**Summary of net spin moment per atom and density of states near the Fermi level for films that contain cobalt**

For 8 films that contain cobalt, the net spin moment per atom and density of states near the Fermi level were calculated with r2SCAN in VASP. The results are given in the following table. The geometries were taken from an earlier relaxation with PBEsol.

| crystal | crystal structure | film | net moment per atom (μB) | DOS within 0.2 eV of the Fermi level (states/eV per atom) |
|---|---|---|---|---|
| CoNiRu(010) | Pmm2 | 8.9 Å | 1.00 | 1.172 |
| Co3Ru(0001) | P6_3/mmc | 6.0 Å | 1.64 | 1.045 |
| Co3Ni2Ru(110) | Pmmm | 6.1 Å | 1.38 | 0.990 |
| Ti2Co(100) | I4/mmm | 11.8 Å | 0.36 | 0.844 |
| LaCo2P2(101) | I4/mmm | 3.5 Å | 0.32 | 0.748 |
| MnCoP(010) | Pnma | 5.1 Å | 1.35 | 0.744 |
| SrCo2P2(101) | I4/mmm | 10.6 Å | 0.03 | 0.543 |
| CoRuSi2(100) | P2_1 | 9.1 Å | 0.07 | 0.409 |

The largest net spin moment per atom in the table belongs to Co3Ru(0001) (1.64 μB). The smallest belongs to SrCo2P2(101) (0.03 μB). In general, crystals with a higher density of states near the Fermi level also have a larger net spin moment per atom, although the relation is not strict. One exception is CoNiRu(010), compared with Co3Ni2Ru(110). Although the density of states near the Fermi level of CoNiRu(010) is higher (1.172 states/eV per atom against 0.990 states/eV per atom), its net spin moment per atom (1.00 μB) is smaller than that of Co3Ni2Ru(110) (1.38 μB).